Band gap and effective electron mass for crystals that contain sulfur

Here we look at 12 crystals that contain sulfur. Their band gap and effective electron mass were calculated with revPBE, using GPAW, and are collected in the table. Before these calculations, the structures were relaxed with a different method, PBE.

```
crystal	structure	band gap (eV)	electron mass (mₑ)
KLiSO	P3m1	0.84	0.889
Zr3HfS8	P-4m2	0.84	0.197
CdPbSeS	P3m1	1.17	0.288
CdBi2S4	I-42d	1.05	0.231
MgZnCd2S4	I-4	1.88	0.190
Mg2SO4	P2/c	1.34	0.471
MgZn3SeS3	Pm	2.05	0.178
Cd2SO4	P2/c	1.80	0.361
MgHgS2	R3m	0.80	0.117
SiGeS4	P2_1	1.84	1.233
HgSO4	F-43m	1.43	0.812
ZnGa4HgS8	C2	1.72	0.223
```

In this set, no crystal has an effective electron mass above that of SiGeS4 (1.233 mₑ), and none has one below that of MgHgS2 (0.117 mₑ). For this set, the effective electron mass and the band gap appear to be unrelated. Averaged over the 3 crystals that contain zinc, the effective electron mass is 0.197 mₑ, against 0.511 mₑ for the remaining crystals.